Calculated mean nearest-neighbour distance, density, band gap and maximum zone-centre phonon frequency without LO shift for crystals of space group Cmmm that contain oxygen

We now look at 14 crystals of space group Cmmm that contain oxygen. Their mean nearest-neighbour distance, density, band gap and maximum zone-centre phonon frequency without LO shift, as given below, come from PBEsol calculations carried out in VASP.

| crystal | mean nearest-neighbour distance (Å) | density (g/cm³) | band gap (eV) | max. phonon at Γ, no LO shift (cm⁻¹) |
|---|---|---|---|---|
| TiC3O8 | 1.54 | 3.4 | 0.8 | 1076.44 |
| Si2GeSnO8 | 1.83 | 5.6 | 2.5 | 860.45 |
| VMnO4 | 1.88 | 5.0 | 0.0 | 705.98 |
| InAsO4 | 1.89 | 6.3 | 0.0 | 769.59 |
| GeTeO4 | 1.96 | 6.2 | 0.4 | 683.94 |
| NbRuO4 | 2.00 | 6.5 | 0.0 | 687.03 |
| ScTaO4 | 2.00 | 6.8 | 2.5 | 812.76 |
| NbAsO4 | 2.00 | 5.4 | 0.3 | 688.57 |
| TiTeO4 | 2.00 | 5.5 | 0.7 | 665.51 |
| NbInO4 | 2.00 | 6.1 | 2.0 | 774.20 |
| NbTlO4 | 2.01 | 7.6 | 1.4 | 735.29 |
| BiSbO4 | 2.05 | 7.6 | 0.9 | 688.18 |
| SrZr2PbO6 | 2.19 | 6.9 | 3.0 | 756.53 |
| BaSrHf2O6 | 2.20 | 8.1 | 3.5 | 800.66 |

For the density, the two extremes are BaSrHf2O6, at 8.1 g/cm³, and TiC3O8, at 3.4 g/cm³. Crystals with a higher density mostly have a larger mean nearest-neighbour distance as well, although this is a tendency rather than a strict rule. Not every pair follows this. Although InAsO4 has a higher density than NbAsO4 (6.3 g/cm³ against 5.4 g/cm³), its mean nearest-neighbour distance is smaller (1.89 Å against 2.00 Å). GeTeO4 and TiTeO4 form a further exception. The density of GeTeO4 is higher (6.2 g/cm³ against 5.5 g/cm³ for TiTeO4), while the mean nearest-neighbour distance of GeTeO4 is smaller, with 1.96 Å against 2.00 Å.